Table of mean nearest-neighbour distance and longitudinal speed of sound for crystals of space group Pmm2

This page collects 13 crystals of space group Pmm2 together with their mean nearest-neighbour distance and longitudinal speed of sound, which we calculated with MACE-MPA-0 using MACE.

| crystal | mean nearest-neighbour distance (Å) | longitudinal speed of sound (km/s) |
|---|---|---|
| VWCN | 2.118 | 6.5 |
| CrMo7N8 | 2.128 | 8.7 |
| TiMoN2 | 2.152 | 8.9 |
| NbW2MoC4 | 2.197 | 7.4 |
| Al4As3P | 2.431 | 6.4 |
| Al4SbAs2P | 2.469 | 5.9 |
| Ga3InSbAs2P | 2.479 | 4.4 |
| Al8Co3Ni2Cu3 | 2.483 | 6.5 |
| MgZn3Se4 | 2.505 | 4.3 |
| TaZn2SbAs4 | 2.516 | 3.7 |
| AlSb3P4 | 2.542 | 3.9 |
| AlSb3As2P2 | 2.583 | 3.5 |
| InCuAgAu | 2.838 | 3.1 |

Crystals with a larger mean nearest-neighbour distance mostly have a lower longitudinal speed of sound, although the trend is not strict. One exception to this is TiMoN2, which has a larger mean nearest-neighbour distance than VWCN (2.152 Å against 2.118 Å), yet its longitudinal speed of sound of 8.9 km/s is higher than the 6.5 km/s of VWCN. Likewise, Al8Co3Ni2Cu3 has a larger mean nearest-neighbour distance than Al4SbAs2P, with 2.483 Å against 2.469 Å, and still its longitudinal speed of sound of 6.5 km/s is higher than the 5.9 km/s found for Al4SbAs2P.